Table of formation energy and volume per atom: crystals that contain silicon

For 8 crystals that contain silicon, the formation energy and volume per atom were calculated with SevenNet-0 using SevenNet, and the table gives the results. Unlike the other columns, the mean atomic mass follows directly from the formula.

| crystal | formation energy (eV/atom) | volume per atom (Å³) | mean atomic mass (u) |
|---|---|---|---|
| WSi2 (P6_422) | -0.38 | 13.7 | 80.0 |
| SiPbO3 (cubic perovskite) | -1.80 | 10.5 | 56.7 |
| Si3PbO8 (Immm) | -1.98 | 9.7 | 35.0 |
| Ge2SiN4 (P2_1/m) | -0.45 | 11.9 | 32.8 |
| SiPbC2 (P3m1) | 0.88 | 14.3 | 64.8 |
| SiGeO4 (Pnc2) | -2.08 | 8.6 | 27.5 |
| TaSi2 (P6_422) | -0.48 | 14.7 | 79.0 |
| Cr2WSi6 (C222) | -0.39 | 12.6 | 50.7 |

In most pairs, the crystal with the larger volume per atom also has the higher formation energy. Compare TaSi2 with WSi2: the volume per atom is 14.7 Å³ against 13.7 Å³, while the formation energy is -0.48 eV/atom against -0.38 eV/atom, so TaSi2 has the lower formation energy despite the larger volume per atom.

At 0.88 eV/atom, the formation energy of SiPbC2 is the highest in the set, and at -2.08 eV/atom, that of SiGeO4 is the lowest. Averaged over the 3 crystals that contain oxygen, the formation energy is -1.95 eV/atom, against -0.16 eV/atom for the rest.